## Results for crystals of four elements: formation energy and band gap

Below are the formation energy and band gap of 8 crystals of four elements, all calculated with PBEsol in Quantum ESPRESSO.

| crystal | structure | formation energy (eV/atom) | band gap (eV) |
|---|---|---|---|
| Sn4TeSe2S | Pmmm | -0.398 | 0.00 |
| VNiSiGe | Pmn2_1 | -0.234 | 0.00 |
| Zn4CdNiAu2 | R-3m | -0.134 | 0.00 |
| Ga4B2As3N3 | Cm | -0.012 | 0.00 |
| YSc2InN4 | I4/mmm | -1.402 | 0.59 |
| Al2Ga6AsP7 | P3m1 | -0.420 | 1.17 |
| Ba3Zr2Nb2O12 | R-3m | -3.159 | 2.16 |
| Sc3Al2BN6 | Cm | -1.353 | 2.20 |

Broadly speaking, a crystal with a larger band gap has a lower formation energy, but the pattern is not strict. Al2Ga6AsP7 doesn't follow this. Its band gap is larger than that of YSc2InN4 (1.17 eV against 0.59 eV), yet its formation energy, -0.420 eV/atom, is higher than the -1.402 eV/atom of YSc2InN4. Although Ba3Zr2Nb2O12 and Sc3Al2BN6 are nearly matched in band gap (2.16 eV and 2.20 eV), their formation energy is quite different, -3.159 eV/atom for Ba3Zr2Nb2O12 and -1.353 eV/atom for Sc3Al2BN6.